### Computed band gap and electron affinity: films with (010) faces

We calculated the band gap and electron affinity for 10 films with (010) faces and collected the results in the table below. The method was PBE, and the program was GPAW 26.7.0 with local orbitals. Before these calculations, the crystal structures had been relaxed with PBEsol.

```
crystal,crystal structure,film,band gap (eV),electron affinity (eV)
Cu2BrCl(010),Pmc2_1,6.6 Å,1.35,3.14
ZrHfO4(010),Pmmn,7.1 Å,3.36,2.55
Si2GeN4(010),P2_1/m,4.4 Å,0.69,5.06
GaCuSeS(010),Cc,7.7 Å,1.32,3.70
ScAl2InN4(010),–,"12 Å, Sc at the surface",1.27,2.30
InAlN2(010),–,"12 Å, In at the surface",1.01,4.09
ZrTiS4(010),P2_1/m,7.3 Å,0.95,5.04
SnSiO4(010),Cmmm,9.7 Å,1.24,5.56
Ta2O5(010),Cmmm,13.0 Å,0.74,4.84
Al2GaAsP2(010),Imm2,17.6 Å,0.97,4.25
```

The band gap and the electron affinity tended to move in opposite directions. Crystals whose band gap was larger mostly had an electron affinity that was smaller. The trend did not hold for every pair. SnSiO4(010) had the larger band gap (1.24 eV against 0.74 eV), yet its electron affinity (5.56 eV) was larger than that of Ta2O5(010) (4.84 eV).